**Formation energy, bulk modulus and maximum zone-centre phonon frequency without LO shift for a set of crystals that contain lead**

The table below lists the formation energy, bulk modulus and maximum zone-centre phonon frequency without LO shift of 8 crystals that contain lead, calculated with LDA in CP2K.

```
crystal,structure,formation energy (eV/atom),bulk modulus (GPa),"max. phonon at Γ, no LO shift (cm⁻¹)"
Si5Pb,P3m1,0.195,78.86,488
GePb3,P2/m,0.127,48.72,152
GePbC2,P-4m2,0.974,152.47,665
SnPb3Te3Se,P4/mmm,-0.359,51.37,120
Pb7TeSe6,C2/m,-0.488,57.06,143
ZnPbSe2,R-3m,-0.433,71.88,166
SiGe2Pb,P3m1,0.222,61.92,367
Pb2SeS,Pmmn,-0.558,62.92,193
```

The highest bulk modulus in the table belongs to GePbC2 and the lowest bulk modulus to GePb3. If you compare the maximum zone-centre phonon frequency without LO shift and the bulk modulus column, you will see that a higher maximum zone-centre phonon frequency without LO shift mostly goes with a higher bulk modulus. SiGe2Pb and ZnPbSe2 go against this tendency. The maximum zone-centre phonon frequency without LO shift is 367 cm⁻¹ for SiGe2Pb and 166 cm⁻¹ for ZnPbSe2, so it is higher for SiGe2Pb, but the bulk modulus of SiGe2Pb is lower: 61.92 GPa compared with 71.88 GPa.